Listed below are the elastic constant C12, Poisson's ratio, elastic constant C11 and volume per atom of 6 crystals that contain fluorine, each computed at the r2SCAN level with the unnamed code.

| crystal | C12 (GPa) | Poisson's ratio | C11 (GPa) | volume per atom (Å³) |
|---|---|---|---|---|
| Li2F (CdI2 type) | 22.0 | 0.290 | 84.0 | 11.8 |
| ZnSnPF (P4/mmm) | 33.1 | 0.318 | 57.6 | 18.8 |
| ThNa2F6 (P-62m) | 47.0 | 0.315 | 79.0 | 13.0 |
| BaSrMn2F12 (R-3m) | 47.2 | 0.305 | 97.6 | 13.0 |
| SrNiF6 (R-3m) | 51.0 | 0.307 | 94.8 | 12.1 |
| PbF2 (fluorite) | 59.1 | 0.356 | 113.3 | 17.3 |

On the whole, the volume per atom and the Poisson's ratio rose together: crystals whose volume per atom was larger mostly also had a higher Poisson's ratio. For ZnSnPF and PbF2, the relation was reversed: ZnSnPF had the larger volume per atom (18.8 Å³, compared with 17.3 Å³), yet its Poisson's ratio (0.318) was lower than that of PbF2 (0.356). With 18.8 Å³, ZnSnPF showed the largest volume per atom of all entries. At the other end, the volume per atom of Li2F was 11.8 Å³.